### Volume per atom and density for a set of crystals of space group Pa-3 that contain antimony

The entries in the table are the volume per atom and density of 6 crystals of space group Pa-3 that contain antimony, computed with r2SCAN in VASP. The mean atomic mass is simply obtained from the formula, whereas the other values come from the calculations.

```
crystal  volume per atom (Å³)  mean atomic mass (u)  density (g/cm³)
AlSb                     27.1                 74.37            4.563
GaSb2                    26.5                104.41            6.541
PdSb2                    23.1                116.65            8.373
WSb2                     24.9                142.45            9.509
AuSb2                    25.4                146.83            9.589
PtSb2                    22.9                146.20           10.603
```

The volume per atom ranges from 22.9 Å³ for PtSb2 to 27.1 Å³ for AlSb. There is a general tendency in the table for the density to be lower when the volume per atom is larger. An exception is found in AuSb2 and PdSb2, where the crystal with the larger volume per atom, AuSb2 (25.4 Å³ against 23.1 Å³), has the higher density, 9.589 g/cm³ against 8.373 g/cm³. Although AuSb2 has the larger volume per atom, it is the denser of the two, because its atoms are heavier on average: 146.83 u against 116.65 u for PdSb2. Since density is the mean atomic mass divided by the volume per atom, the heavier atoms more than make up for the extra room they occupy.